# Results for crystals that contain selenium: band gaps

For 6 crystals that contain selenium, the band gaps were calculated with HSE06@PBE, using GPAW 26.7.0. The results are collected in the following table. The crystal structures had been relaxed beforehand with r2SCAN+D3(BJ). The column with the mean atomic mass did not come from the calculations but from the formulas.

\begin{tabular}{lrrr}
\hline
crystal & structure & mean atomic mass (u) & band gap (eV) \\
\hline
GaIn3Se3S & Cm & 85.4 & 1.18 \\
AlSe & C2/m & 53.0 & 1.92 \\
Al8Te2Se3S3 & Cm & 50.3 & 1.82 \\
GeSn3Se8 & P2/m & 88.4 & 0.84 \\
ZrSeS2 & Pm & 58.6 & 1.71 \\
ZrHf3Se3S5 & Pm & 85.3 & 1.46 \\
\hline
\end{tabular}

Among the crystals of the table, AlSe had the largest band gap, at 1.92 eV, and GeSn3Se8 the smallest, at 0.84 eV. The band gap and the mean atomic mass largely ran against each other: a larger band gap usually came with a lower mean atomic mass. One exception was AlSe: its band gap was larger than that of Al8Te2Se3S3 (1.92 eV against 1.82 eV), yet its mean atomic mass, 53.0 u, was higher than the 50.3 u of Al8Te2Se3S3.